This covers 6 crystals of space group C2/m. The Young's modulus and lattice parameter c in the table were all obtained from LDA calculations in GPAW 26.7.0.

```
crystal     Young's modulus (GPa)  c (Å)
Li6H5F                        106  4.844
AlInCu2O4                     153  5.363
Na2LiY3S6                      86  6.692
Ba3SrLi4P4                     83  7.644
BaSr3Li4P4                     92  7.523
Li2HF                         119  4.847
```

The Young's modulus ranges from 83 GPa for Ba3SrLi4P4 up to 153 GPa for AlInCu2O4. There is a general tendency for the Young's modulus to be lower where the lattice parameter c is larger, with some exceptions. AlInCu2O4 doesn't fit that tendency. Its lattice parameter c is larger than that of Li6H5F (5.363 Å against 4.844 Å), yet its Young's modulus is higher (153 GPa against 106 GPa).